### Calculated outward shift of the neighbours and defect formation energy for silicon vacancies

For 11 silicon vacancies, the outward shift of the neighbours and defect formation energy were calculated with r2SCAN in the unnamed plane-wave code and collected in the table below.

\begin{tabular}{lrrrr}
\hline
crystal & crystal structure & defect & mean outward shift of neighbours (Å) & defect formation energy (eV) \\
\hline
ScInSi2O7 & C2 & Si vacancy, cell of 32 atoms & 0.368 & 15.67 \\
SiC & P6\_3mc & Si vacancy (site 1 of 3), cell of 47 atoms & 0.267 & 7.24 \\
TaSi5C6 & P3m1 & Si vacancy (site 2 of 5), cell of 47 atoms & 0.217 & 5.75 \\
Si2GeSnO8 & Cmmm & Si vacancy, cell of 23 atoms & 0.161 & 14.40 \\
Co2Ni2Si7Ge & Fmm2 & Si vacancy (site 3 of 5), cell of 23 atoms & -0.009 & 2.18 \\
Zr2HfTiSi4 & Pm & Si vacancy (site 1 of 4), cell of 31 atoms & -0.011 & 2.77 \\
VSi2 & P6\_422 & Si vacancy, cell of 26 atoms & -0.027 & 2.31 \\
SiGe & wurtzite & Si vacancy, cell of 35 atoms & -0.128 & 2.94 \\
Si11Ge3 & Cm & Si vacancy (site 10 of 11), cell of 55 atoms & -0.225 & 3.94 \\
Si4Ge3Sn & P3m1 & Si vacancy (next to 1 Ge and 3 Sn), cell of 31 atoms & -0.237 & 1.21 \\
SiGeSn2 & P3m1 & Si vacancy (next to 1 Ge and 3 Sn), cell of 31 atoms & -0.291 & 1.38 \\
\hline
\end{tabular}

The highest defect formation energy was calculated for the Si vacancy in ScInSi2O7, at 15.67 eV, and the lowest defect formation energy for the Si vacancy in Si4Ge3Sn, at 1.21 eV. A larger outward shift of the neighbours mostly went together with a higher defect formation energy. An exception was the Si vacancy in Co2Ni2Si7Ge: its outward shift of the neighbours of -0.009 Å was larger than the -0.225 Å of the Si vacancy in Si11Ge3, yet its defect formation energy, 2.18 eV, was lower than that of the Si vacancy in Si11Ge3, 3.94 eV. All defects were neutral. Their energies referred to atoms exchanged with the pure elements.